# Volume per atom and formation energy for a set of crystals of space group R3m that contain nitrogen

I ran PBEsol calculations in Quantum ESPRESSO for 10 crystals of space group R3m that contain nitrogen. The table gives the resulting volume per atom and formation energy for each of them.

```
crystal     volume per atom (Å³)  formation energy (eV/atom)
In5SbP2N2                 22.533                       0.109
In2PN                     20.178                       0.065
InNO3                     16.190                      -0.568
Al3GaAs2N2                15.921                      -0.441
NaTiBrN                   15.807                      -1.114
Ga2PN                     15.550                      -0.245
Al2PN                     14.941                      -0.698
Sc4GaN5                   13.625                      -1.470
ZrTiN2                    13.327                      -1.543
HfTi4V2N7                  9.352                      -1.719
```

Of all entries, In5SbP2N2 has the highest formation energy, at 0.109 eV/atom, and HfTi4V2N7 the lowest, at -1.719 eV/atom. Crystals with a higher formation energy mostly have a larger volume per atom as well. Compare Ga2PN with InNO3: with formation energy values of -0.245 eV/atom and -0.568 eV/atom, the formation energy of Ga2PN is higher. Its volume per atom, however, is smaller, at 15.550 Å³ against 16.190 Å³. Among the 3 crystals that contain titanium, the formation energy averages -1.459 eV/atom. The remaining crystals average -0.464 eV/atom.